I calculated the volumes per atom of 8 crystals that contain rhodium with PBEsol, using the unnamed plane-wave code, and collect the results in the table below. I obtained the mean atomic mass from the chemical formula alone, not from the calculations.

| crystal | mean atomic mass (u) | volume per atom (Å³) |
|---|---|---|
| RhAgO2 (R-3m) | 61 | 12.5 |
| MnRh (CsCl type) | 79 | 13.3 |
| Rb2LiRhF6 (Fm-3m) | 39 | 13.8 |
| NbRh (Pmma) | 98 | 15.1 |
| Rh2S3 (corundum) | 60 | 15.9 |
| RhPb (P6/mmm) | 155 | 20.6 |
| BiRh (NiAs type) | 156 | 20.6 |
| La2In8Rh (P4/mmm) | 118 | 24.4 |

On the whole, the volume per atom rises with the mean atomic mass: where the mean atomic mass is higher, the volume per atom is mostly larger too. This does not hold for RhAgO2 and Rb2LiRhF6. Although RhAgO2 has the higher mean atomic mass (61 u against 39 u), its volume per atom (12.5 Å³) is smaller than that of Rb2LiRhF6 (13.8 Å³). A further exception is found for MnRh and Rh2S3: MnRh has the higher mean atomic mass (79 u against 60 u), yet its volume per atom of 13.3 Å³ is smaller than the 15.9 Å³ of Rh2S3. Of the crystals in the table, La2In8Rh has the largest volume per atom, 24.4 Å³, and RhAgO2 has the smallest, 12.5 Å³.